The table below lists the lattice parameter a and lattice parameter b of 6 crystals of space group P2/m that contain iridium, calculated with r2SCAN in GPAW 26.7.0. The mean atomic mass needs no calculation, since the formula alone fixes it.

```
crystal      mean atomic mass (u)  a (Å)  b (Å)
Al7Pt4Ir                    96.78   5.14   4.30
Ir3WO8                      74.04   4.56   3.10
NiPd2IrSi8                  57.37   6.85   4.01
NiPdIrRuSi8                 56.92   6.92   3.92
NiIrRu2Si8                  56.48   6.83   3.91
Al6Cu2Ir                    53.47   5.08   4.24
```

Looking at the lattice parameter a, Ir3WO8 is at the low end of the table with 4.56 Å and NiPdIrRuSi8 at the high end with 6.92 Å. No clear link between the lattice parameter a and the mean atomic mass shows up in these results. The 3 crystals that contain silicon have a mean lattice parameter a of 6.87 Å, the others one of 4.93 Å.

Calculations of this type leave open whether every one of these crystals can be made, and some have only ever existed on paper.